## The bulk modulus, density and shear modulus of crystals that contain bismuth

The bulk modulus, density and shear modulus of 13 crystals that contain bismuth are shown below. They were computed with UPET at the PET-OMAD-S level.

```
crystal        structure  bulk modulus (GPa)  density (g/cm³)  shear modulus (GPa)
Li4Mg4BiAs3        P-43m                  43             3.70                 29.5
Al6BiSb5           P-4m2                  49             4.58                 28.3
Na3BiSe4           I-43m                  23             4.86                  7.2
Mg3Bi         Cu3Au type                  44             4.92                 13.6
AlInBiAs            Pmm2                  47             5.93                 19.4
Ga2InBiAs2          P3m1                  50             6.19                 23.7
Rb2NbBiO6          Fm-3m                 137             6.75                 92.9
BiSb3Te4Se2           Cm                  31             6.77                 16.8
GaBi         zinc blende                  39             7.31                 15.1
CsBi              P4/mmm                  22             7.47                 18.2
InBiTe              P3m1                  41             8.17                  5.2
PbBi              P4/mmm                  50            11.44                  9.3
Hf6W6BiSb3            R3                 172            15.42                 74.7
```

The lowest density is found for Li4Mg4BiAs3, with 3.70 g/cm³. The highest is found for Hf6W6BiSb3, with 15.42 g/cm³. Knowing the shear modulus of a crystal in this table says little about its density.